Calculated Debye temperature and lattice parameter a, crystals of space group Pm-3m

This entry records the Debye temperature and lattice parameter a of 8 crystals of space group Pm-3m. The values came from rev-vdW-DF2 calculations run in CP2K. The column for mean atomic mass came from the chemical formula alone, not from any calculation.

```
crystal  mean atomic mass (u)  elastic Debye temperature (K)  a (Å)
Pb4TeS3                   132                            206  6.219
Sc3GaC                     43                            582  4.455
Sc3InC                     52                            527  4.528
Ti3InC                     54                            521  4.234
Pb4Te3S                   155                            185  6.488
Ta3InC                    134                             58  4.331
Na4HF3                     19                            489  4.660
Sc3GaSi                    47                            397  4.942
```

The table showed a tendency for the mean atomic mass to be lower in crystals whose Debye temperature was higher. One case ran the other way: Sc3InC, with the higher Debye temperature (527 K against 489 K for Na4HF3), had a mean atomic mass of 52 u, higher than the 19 u of Na4HF3.